**Elastic constant C44 and transverse speed of sound of crystals of space group I4/mmm**

The following table contains calculated elastic constant C44 and transverse speed of sound for 12 crystals of space group I4/mmm. All calculations used PBEsol and were run in GPAW.

```
crystal	C44 (GPa)	transverse speed of sound (km/s)
Ti3MoC4	191	5.99
Si	49	4.51
Ca4P2O	41	4.18
V2In	112	3.43
Li3BrCl2	22	2.86
TaRe2	156	2.72
Ge	36	2.59
HfH2	41	1.71
K2PtH4	9	1.53
CuAgSn	10	1.47
Cs5Sr2Sb3	8	1.44
InAu2	21	1.11
```

Across the table, the transverse speed of sound is highest for Ti3MoC4 (5.99 km/s) and lowest for InAu2 (1.11 km/s). As a rule, though not in every case, the elastic constant C44 is higher for crystals whose transverse speed of sound is higher. The trend does not hold for Ca4P2O and TaRe2. The transverse speed of sound is higher for Ca4P2O (4.18 km/s) than for TaRe2 (2.72 km/s), but the elastic constant C44 of Ca4P2O, 41 GPa, is lower than the 156 GPa of TaRe2.